## Point defects in crystals that contain mercury: maximum gap near the Fermi level, change in volume per atom and distance to the site's neighbours

We calculate the maximum gap near the Fermi level, change in volume per atom and distance to the site's neighbours of 17 point defects in crystals that contain mercury with r2SCAN, using VASP, and collect the results in the table below.

<table>
<tr><th>crystal</th><th>crystal structure</th><th>defect</th><th>max. gap near the Fermi level (eV)</th><th>change in volume (%)</th><th>mean distance to neighbours (Å)</th></tr>
<tr><td>HgP2</td><td>P6_3/mmc</td><td>12.5% Ag</td><td>0.31</td><td>3.5</td><td>3.3781</td></tr>
<tr><td>CdHgS2</td><td>R3m</td><td>I-doped, cell of 28 atoms</td><td>0.60</td><td>4.0</td><td>3.0555</td></tr>
<tr><td>HgTe</td><td>zinc blende</td><td>Sb-doped, cell of 32 atoms</td><td>0.28</td><td>2.0</td><td>2.9991</td></tr>
<tr><td>ZnHgS2</td><td>P2</td><td>8.33% I</td><td>0.22</td><td>3.8</td><td>2.9510</td></tr>
<tr><td>Cd2HgTe3</td><td>Pm</td><td>In-doped, cell of 24 atoms</td><td>0.29</td><td>1.5</td><td>2.8714</td></tr>
<tr><td>HgS</td><td>zinc blende</td><td>Pb-doped, cell of 32 atoms</td><td>0.44</td><td>1.8</td><td>2.8107</td></tr>
<tr><td>Ga2HgSe4</td><td>I-4</td><td>25% Bi</td><td>0.49</td><td>8.1</td><td>2.7821</td></tr>
<tr><td>Ag2HgSiTe2Se2</td><td>C2</td><td>Au-doped, cell of 32 atoms</td><td>0.38</td><td>-1.1</td><td>2.7312</td></tr>
<tr><td>Li4HgP2</td><td>R-3m</td><td>Mg-doped, cell of 28 atoms</td><td>0.53</td><td>-0.6</td><td>2.7047</td></tr>
<tr><td>Zn3HgTe4</td><td>P3m1</td><td>16.7% Al</td><td>0.29</td><td>2.0</td><td>2.6764</td></tr>
<tr><td>ZnCd2Hg2Te5</td><td>R3m</td><td>6.67% Sb</td><td>0.36</td><td>-0.5</td><td>2.6655</td></tr>
<tr><td>Cd3Hg2SeS4</td><td>I-4m2</td><td>Sb-doped, cell of 30 atoms</td><td>0.70</td><td>2.1</td><td>2.6419</td></tr>
<tr><td>Cd3HgS4</td><td>Amm2</td><td>Ag-doped, cell of 32 atoms</td><td>0.97</td><td>-0.8</td><td>2.5126</td></tr>
<tr><td>HgZnTe2</td><td>P6_3mc</td><td>25% P</td><td>0.44</td><td>-9.8</td><td>2.4524</td></tr>
<tr><td>Zn2HgS3</td><td>P3m1</td><td>P-doped, cell of 36 atoms</td><td>0.58</td><td>-0.1</td><td>2.3996</td></tr>
<tr><td>Cd3HgSeS3</td><td>R3m</td><td>Al-doped, cell of 32 atoms</td><td>0.80</td><td>-0.7</td><td>2.3346</td></tr>
<tr><td>Zn3CdHg2S6</td><td>P3m1</td><td>B-doped, cell of 36 atoms</td><td>0.39</td><td>-1.3</td><td>2.0072</td></tr>
</table>

The change in volume per atom ranges from -9.8 % for HgZnTe2 with 25% P to 8.1 % for Ga2HgSe4 with 25% Bi. In most cases, a larger distance to the site's neighbours goes together with a larger change in volume per atom. The tendency does not hold for Au-doped Ag2HgSiTe2Se2 and P-doped Zn2HgS3. With 2.7312 Å against 2.3996 Å, Au-doped Ag2HgSiTe2Se2 has the larger distance to the site's neighbours, yet its change in volume per atom (-1.1 %) is smaller than that of P-doped Zn2HgS3 (-0.1 %). Ga2HgSe4 with 25% Bi and Au-doped Ag2HgSiTe2Se2 show that a similar distance to the site's neighbours (2.7821 Å and 2.7312 Å) can go with clearly different changes in volume per atom (8.1 % and -1.1 %).